The table lists the net spin moment per atom and density of 17 crystals of space group C2/m that contain oxygen, calculated with PBE in VASP.

<table>
<tr><th>crystal</th><th>net moment per atom (μB)</th><th>density (g/cm³)</th></tr>
<tr><td>HfRuSn2O6</td><td>0.200</td><td>7.74</td></tr>
<tr><td>ScFeAu2O4</td><td>0.000</td><td>8.62</td></tr>
<tr><td>LiCrO2</td><td>0.000</td><td>4.27</td></tr>
<tr><td>Mn3WO8</td><td>0.376</td><td>6.32</td></tr>
<tr><td>VO2</td><td>0.333</td><td>4.01</td></tr>
<tr><td>NbV2IrO8</td><td>0.164</td><td>6.62</td></tr>
<tr><td>Ba3CdFe2O6</td><td>0.565</td><td>6.19</td></tr>
<tr><td>Ba2NdNbO6</td><td>0.300</td><td>6.29</td></tr>
<tr><td>TaMnO4</td><td>0.667</td><td>6.33</td></tr>
<tr><td>Mg5CuO6</td><td>0.083</td><td>4.04</td></tr>
<tr><td>NaFeO2</td><td>0.000</td><td>4.24</td></tr>
<tr><td>FeH4Cl2O2</td><td>0.444</td><td>2.29</td></tr>
<tr><td>GdGaO3</td><td>1.400</td><td>6.84</td></tr>
<tr><td>Fe3P2O10</td><td>0.784</td><td>3.72</td></tr>
<tr><td>Na2VNiO4</td><td>0.375</td><td>4.33</td></tr>
<tr><td>MnZnO2</td><td>0.000</td><td>5.94</td></tr>
<tr><td>HfNbRu2O8</td><td>0.155</td><td>7.17</td></tr>
</table>

The values of density scatter without a clear dependence on net spin moment per atom.